**Results for crystals that contain indium: shear modulus, Poisson's ratio and minimum optical phonon frequency**

Below are the shear modulus, Poisson's ratio and minimum optical phonon frequency of 14 crystals that contain indium, all calculated with PET-OMat-S+D3(BJ) in UPET 0.3.1.

| crystal | structure | shear modulus (GPa) | Poisson's ratio | min. optical phonon at Γ (cm⁻¹) |
|---|---|---|---|---|
| Sc5InN6 | P4/mmm | 142 | 0.21 | 101.6 |
| LiInS2 | I-42d | 17 | 0.32 | 83.6 |
| Ga3InSe4 | Cm | 18 | 0.26 | 48.1 |
| AlIn4As5 | I-4m2 | 27 | 0.29 | 42.5 |
| InBiSe3 | P2_1/m | 18 | 0.28 | 41.6 |
| Ga3InSbAs3 | Cm | 32 | 0.27 | 40.4 |
| In2Te5 | I4/m | 16 | 0.23 | 37.7 |
| GaIn5As5P | P3m1 | 27 | 0.29 | 27.9 |
| GaIn2Sb3 | P3m1 | 19 | 0.31 | 25.9 |
| LiInTe2 | R3m | 9 | 0.33 | 25.5 |
| InTe | P-6m2 | 13 | 0.27 | 18.8 |
| In8Se5S3 | Cm | 15 | 0.27 | 18.5 |
| GaIn3Se4 | P2_1/m | 15 | 0.28 | 17.6 |
| InSe | P6_3/mmc | 14 | 0.28 | 17.5 |

Looking at minimum optical phonon frequency, Sc5InN6 comes out highest at 101.6 cm⁻¹ and InSe lowest at 17.5 cm⁻¹. Where the shear modulus is higher, the minimum optical phonon frequency tends to be higher too. GaIn5As5P and LiInS2 go the other way. The shear modulus is 27 GPa for GaIn5As5P and 17 GPa for LiInS2, so higher for GaIn5As5P, but the minimum optical phonon frequency of GaIn5As5P is lower, 27.9 cm⁻¹ against 83.6 cm⁻¹.